Computed refractive index at 589 nm with excitons and exciton binding energy across crystals of space group I4_1/amd that contain oxygen

Calculations with HSE06+BSE in VASP 6.6.1 provided the refractive index at 589 nm with excitons and exciton binding energy of 6 crystals of space group I4_1/amd that contain oxygen, which are summarized in the table below. Before these calculations, all structures were relaxed with HSE06. The mean atomic mass listed in the table is not a calculated result. It follows directly from the chemical formula.

| crystal | refractive index at 589 nm, with excitons | mean atomic mass (u) | binding energy of the lowest direct exciton (eV) |
|---|---|---|---|
| BiVO4 | 2.446 | 54 | 0.5 |
| ScVO4 | 2.302 | 27 | 0.5 |
| ZrO2 | 2.149 | 41 | 0.5 |
| YVO4 | 2.105 | 34 | 1.1 |
| ZrSiO4 | 2.036 | 31 | 0.9 |
| SiO2 | 1.762 | 20 | 0.7 |

When the crystals are compared pairwise, the one with the larger exciton binding energy mostly has the lower refractive index at 589 nm with excitons. Against this trend, YVO4 has a larger exciton binding energy than SiO2 (1.1 eV versus 0.7 eV), and still the refractive index at 589 nm with excitons of YVO4 is higher: 2.105 against 1.762.